Formation energy and band gap across crystals of 5 elements

Listed here are 9 crystals of 5 elements, each with its formation energy and band gap as calculated in the unnamed code at the PBE level.

<table>
<tr><th>crystal</th><th>structure</th><th>formation energy (eV/atom)</th><th>band gap (eV)</th></tr>
<tr><td>ZrHfSiGeO8</td><td>Pmmm</td><td>-2.55</td><td>1.33</td></tr>
<tr><td>NbVZnCdO7</td><td>P1</td><td>-2.08</td><td>2.86</td></tr>
<tr><td>BaLiBiTeO6</td><td>F-43m</td><td>-1.58</td><td>1.57</td></tr>
<tr><td>Ba4ZnCd3Se4O4</td><td>Pm</td><td>-1.56</td><td>0.62</td></tr>
<tr><td>Mg2Zn3CdSe5S</td><td>P3m1</td><td>-0.86</td><td>1.11</td></tr>
<tr><td>YCd4SbS2O2</td><td>P4/mmm</td><td>-0.79</td><td>0.00</td></tr>
<tr><td>Ni3Pd2Pt2IrSi4</td><td>Pm</td><td>-0.58</td><td>0.00</td></tr>
<tr><td>GaAuGeTeSe3</td><td>P1</td><td>-0.28</td><td>0.41</td></tr>
<tr><td>MgZnCd4PdPt</td><td>Fmm2</td><td>-0.23</td><td>0.00</td></tr>
</table>

- The 5 crystals that contain oxygen have a mean band gap of 1.28 eV, while the others average 0.38 eV.
- Crystals with a higher formation energy mostly have a smaller band gap, although the trend is not strict.
- GaAuGeTeSe3 and YCd4SbS2O2 break the pattern: GaAuGeTeSe3 has the higher formation energy of the two (-0.28 eV/atom versus -0.79 eV/atom), and still its band gap (0.41 eV) is larger than that of YCd4SbS2O2 (0.00 eV).